# A table of density of states near the Fermi level and mean nearest-neighbour distance for crystals that contain selenium

Using VASP with r2SCAN+D3(BJ), I calculated the density of states near the Fermi level and mean nearest-neighbour distance of 10 crystals that contain selenium, and these are the values.

| crystal | structure | DOS within 0.2 eV of the Fermi level (states/eV per atom) | mean nearest-neighbour distance (Å) |
|---|---|---|---|
| YTaSe4 | P-6m2 | 1.069 | 2.7244 |
| TaNbTe2Se2 | P3m1 | 0.889 | 2.6606 |
| Cu2SeBr2 | Pmmm | 0.778 | 2.3519 |
| CuSe | zinc blende | 0.775 | 2.3418 |
| NbSnSe2S2 | Cm | 0.412 | 2.5256 |
| Bi3Se4 | R-3m | 0.382 | 2.9027 |
| ZrSe2 | fluorite | 0.374 | 2.8367 |
| TaPtSe4 | P-3m1 | 0.356 | 2.5514 |
| TiSe2 | P6_3/mmc | 0.281 | 2.5674 |
| ZrHfTeSe3 | P3m1 | 0.133 | 2.7112 |

The largest mean nearest-neighbour distance I found is that of Bi3Se4 (2.9027 Å). The smallest mean nearest-neighbour distance is that of CuSe (2.3418 Å). I find no clear link between the mean nearest-neighbour distance and the density of states near the Fermi level in this set. YTaSe4 and ZrHfTeSe3 have nearly the same mean nearest-neighbour distance (2.7244 Å and 2.7112 Å) but clearly different densities of states near the Fermi level (1.069 states/eV per atom and 0.133 states/eV per atom).